### Crystals that contain silver: mean nearest-neighbour distance and density

We calculate the mean nearest-neighbour distance and density of 17 crystals that contain silver with PBE in VASP 6.6.1 and collect the values in the table below. We obtain the mean atomic mass from the formula, not from the calculations.

```
crystal,structure,mean nearest-neighbour distance (Å),mean atomic mass (u),density (g/cm³)
AgAu2Bi,F-43m,3.0138,177.70,14.0
AgHg,P2_13,2.8942,154.23,12.1
ZnTlAg6,P4/mmm,2.8942,114.62,10.3
Co2Ag,CdI2 type,2.4868,75.25,9.4
CuAg5Sn2,Pmm2,2.9190,105.04,9.3
InCu3AgBi,P-6m2,2.6595,103.72,9.2
AlInAg2,Pmm2,2.8586,89.39,7.7
AgSn3,Cu3Au type,3.3021,116.00,7.6
ScAg3Bi2Se6,P-3m1,2.8685,105.03,7.2
CaAg2IN,P4/mmm,2.5067,79.34,6.3
Ag6TeSBr2,C2,2.6358,96.67,6.3
Ba2InAgO4,P4/mmm,2.2590,70.17,6.1
Al6NiAg3,P-3m1,2.5543,54.42,5.3
Rb2CrAgF6,Fm-3m,2.2247,44.48,4.4
CsKScAgCl6,F-43m,2.7710,53.75,3.1
K2AgSbS4,Fddd,2.6516,54.51,3.0
Rb4InAgH8,Cmmm,2.1487,40.90,2.8
```

A higher mean atomic mass tends to go with a larger mean nearest-neighbour distance. CaAg2IN breaks the pattern relative to CsKScAgCl6. Its mean atomic mass is higher (79.34 u against 53.75 u), and still its mean nearest-neighbour distance is smaller (2.5067 Å against 2.7710 Å). Of all entries, AgSn3 reaches the largest mean nearest-neighbour distance (3.3021 Å), while Rb4InAgH8 stays at the smallest (2.1487 Å).